Using HSE06 in VASP, we calculated the maximum atomic spin moments of 10 crystals of space group R-3, and the results are listed below. Before these calculations, the crystal structures were relaxed with PBE. Mean atomic mass needs no calculation of the crystal. It is fixed by the formula.

```
crystal     mean atomic mass (u)  max. spin moment of an atom (μB)
MnSnO3                      44.3                               4.6
AlFeBi2O6                   59.7                               4.2
TiFeO3                      30.3                               3.7
VCrTe3                      97.1                               3.6
CaLi3MnAs3                  42.6                               3.5
Cr2Te3                      97.4                               3.5
MnNiO3                      32.3                               3.1
V2Te3                       96.9                               2.4
CaLi3MnN3                   19.7                               2.3
Ba2LaIrO6                   70.2                               1.3
```

Of all entries, MnSnO3 has the largest maximum atomic spin moment at 4.6 μB, and Ba2LaIrO6 has the smallest maximum atomic spin moment at 1.3 μB. In this table, maximum atomic spin moment and mean atomic mass show no clear relation to each other.